Using VASP at the PBE+U level, the band gap on the k-point mesh and maximum atomic spin moment were worked out for 16 crystals of four elements, as the table shows. Gaps under 0.1 eV are given as zero. No calculation was needed for the mean atomic mass, which followed from each formula.

```
crystal,structure,gap on the k-point mesh (eV),max. spin moment of an atom (μB),mean atomic mass (u)
Gd2Al4Ga8Pd,P4/nbm,0.00,6.9,72.44
Eu2Ni4PtB3,P4/mbm,0.00,6.7,76.62
YCo3Ni4O12,Im-3,0.00,2.0,34.62
GdMn4Al4In4,I4/mmm,0.00,7.0,72.63
MnRe6Pb2O18,R-3m,0.00,4.8,69.43
Ca2MnOsO6,I4/m,0.00,4.5,42.13
LiNiCuF4,Imma,0.25,1.8,29.31
Li3NiIrO5,P-1,0.30,1.7,35.17
Li8Co2Cu3O10,Cm,0.61,1.9,22.78
Ca3VMnO6,R-3c,1.31,4.5,29.28
Na2CoAgO3,P-1,1.44,3.0,37.25
MnCo3SiO7,P6_3,1.75,3.0,30.98
Rb2TaVO6,C2/m,2.03,0.0,49.88
VCo2P2O9,I4cm,2.54,2.8,26.77
Ca3ScCrO6,R-3c,3.48,2.9,28.47
KMnBe3F9,P-6c2,4.98,4.7,20.86
```

Where the band gap on the k-point mesh was larger, the mean atomic mass was usually lower. One exception was Rb2TaVO6 compared with LiNiCuF4. Its band gap on the k-point mesh was larger, at 2.03 eV versus 0.25 eV, but its mean atomic mass, at 49.88 u, was higher than the 29.31 u of LiNiCuF4. The mean band gap on the k-point mesh was 0.14 eV for the 4 crystals that contain nickel and 1.51 eV for the remainder.